This memo covers 13 crystals that contain oxygen. Their Young's modulus, elastic constant C11, elastic constant C33 and mean nearest-neighbour distance come from PET-OMat-S calculations run in UPET 0.3.1 and are given in the table that follows. Whether all of these crystals can be made is not something these calculations show, and a few exist only on paper.

| crystal | structure | Young's modulus (GPa) | C11 (GPa) | C33 (GPa) | mean nearest-neighbour distance (Å) |
|---|---|---|---|---|---|
| WTeO2 | P4/mmm | 139.3 | 413.8 | 82.3 | 2.1515 |
| KHgCO3F | P-6m2 | 44.2 | 77.0 | 86.4 | 1.8138 |
| Fe3SeO6 | R3 | 125.7 | 155.8 | 124.3 | 1.9601 |
| FeNiC2O6 | R-3 | 142.9 | 237.6 | 142.7 | 1.4658 |
| MgCoO2 | P3m1 | 97.5 | 177.6 | 146.8 | 1.9955 |
| Tl2MoO6 | P-31m | 145.0 | 236.1 | 196.0 | 2.0187 |
| MgZrCu2O4 | P-6m2 | 53.5 | 149.8 | 228.4 | 2.0692 |
| La2MnCoO6 | R-3 | 161.3 | 241.0 | 241.4 | 2.0442 |
| HfO2 | P4_2/nmc | 150.3 | 366.8 | 270.0 | 2.0603 |
| ZnSiO3 | R-3 | 161.3 | 399.7 | 270.6 | 1.8334 |
| La3Al2FeO9 | P4/mmm | 275.9 | 285.8 | 295.0 | 2.0614 |
| KScTi2O6 | P4/mmm | 177.3 | 269.9 | 372.5 | 2.0751 |
| ReTcO6 | P4/mmm | 304.0 | 373.3 | 569.1 | 1.8835 |

The highest elastic constant C33 in the table belongs to ReTcO6, and the lowest elastic constant C33 belongs to WTeO2. Sorting by elastic constant C33 and by Young's modulus gives broadly similar orders, since crystals with a higher elastic constant C33 tend to have a higher Young's modulus. When MgZrCu2O4 and WTeO2 are compared, the tendency is reversed: MgZrCu2O4 has the higher elastic constant C33, 228.4 GPa against 82.3 GPa, yet its Young's modulus is lower, 53.5 GPa against 139.3 GPa.